The table lists mean nearest-neighbour distance and surface energy for 12 films with (11-20) faces, calculated with EAM in LAMMPS.

<table>
<tr><th>crystal</th><th>crystal structure</th><th>film</th><th>mean nearest-neighbour distance (Å)</th><th>surface energy (J/m²)</th></tr>
<tr><td>MgPb3(11-20)</td><td>P-6m2</td><td>7.0 Å</td><td>3.26</td><td>0.4</td></tr>
<tr><td>Ag(11-20)</td><td>hcp</td><td>7.3 Å</td><td>2.83</td><td>0.8</td></tr>
<tr><td>AlAg(11-20)</td><td>WC type</td><td>5.8 Å</td><td>2.75</td><td>1.1</td></tr>
<tr><td>Ti(11-20)</td><td>P6/mmm</td><td>11.4 Å</td><td>2.73</td><td>1.2</td></tr>
<tr><td>ZrTi2(11-20)</td><td>P-6m2</td><td>11.7 Å</td><td>2.83</td><td>1.3</td></tr>
<tr><td>CoAg(11-20)</td><td>WC type</td><td>4.1 Å</td><td>2.54</td><td>1.4</td></tr>
<tr><td>MgZr(11-20)</td><td>R-3m</td><td>7.6 Å</td><td>3.00</td><td>1.4</td></tr>
<tr><td>AlNi(11-20)</td><td>R-3m</td><td>5.5 Å</td><td>2.47</td><td>1.7</td></tr>
<tr><td>FeNi(11-20)</td><td>WC type</td><td>7.6 Å</td><td>2.46</td><td>1.9</td></tr>
<tr><td>CoNiCu(11-20)</td><td>P3m1</td><td>6.2 Å</td><td>2.47</td><td>2.0</td></tr>
<tr><td>FeCo(11-20)</td><td>R-3m</td><td>5.0 Å</td><td>2.45</td><td>2.0</td></tr>
<tr><td>FeCoNi(11-20)</td><td>P3m1</td><td>6.1 Å</td><td>2.46</td><td>2.0</td></tr>
</table>

The 3 crystals that contain iron have a mean surface energy of 2.0 J/m², the others one of 1.3 J/m². Crystals with a larger mean nearest-neighbour distance tend to have a lower surface energy. The tendency fails for MgZr(11-20) compared with AlAg(11-20). Its mean nearest-neighbour distance is larger (3.00 Å against 2.75 Å), but its surface energy is higher (1.4 J/m² against 1.1 J/m²).